### Calculated substitution energy and change in volume per atom for carbon-doped crystals that contain germanium

Here we look at 10 carbon-doped crystals that contain germanium. The table shows their substitution energy and change in volume per atom. We calculated these values with SevenNet-0, using SevenNet.

| crystal | crystal structure | defect | substitution energy (eV) | change in volume (%) |
|---|---|---|---|---|
| TiSi2Ge3N8 | Pm | C-doped, cell of 42 atoms | 3.22 | 0.786 |
| Si3Ge3N8 | Cc | C-doped, cell of 28 atoms | 2.91 | 1.170 |
| Si5Ge7N16 | P1 | C-doped, cell of 28 atoms | 2.77 | 1.286 |
| Ge2SiN4 | P2_1/m | C-doped, cell of 28 atoms | 2.70 | 1.117 |
| Ge3N4 | P6_3/m | C-doped, cell of 28 atoms | 2.31 | 1.172 |
| SiGe2Sn | P-4m2 | C-doped, cell of 32 atoms | 1.95 | −3.811 |
| Ge5SnN8 | R-3m | C-doped, cell of 28 atoms | 1.91 | 0.581 |
| Si6Ge7Sn | R3 | C-doped, cell of 42 atoms | 1.74 | −2.732 |
| Zr3Ge3N8 | R3 | C-doped, cell of 28 atoms | 1.58 | −0.086 |
| Si7Ge | R3 | C-doped, cell of 32 atoms | 1.02 | −4.495 |

Which crystal has the highest substitution energy? The answer is C-doped TiSi2Ge3N8, with 3.22 eV. The lowest substitution energy is found for C-doped Si7Ge, with 1.02 eV. A pattern appears when we sort by substitution energy. As the substitution energy becomes higher, the change in volume per atom mostly becomes larger. Some crystals may break the pattern. The trend has exceptions, and C-doped TiSi2Ge3N8 and C-doped Ge3N4 are one example. C-doped TiSi2Ge3N8 has a higher substitution energy than C-doped Ge3N4 (3.22 eV versus 2.31 eV). Still, the change in volume per atom of C-doped TiSi2Ge3N8 is smaller (0.786 % versus 1.172 %). Two points about the defects. They carry no charge. Their energies are for atoms exchanged with the pure elements.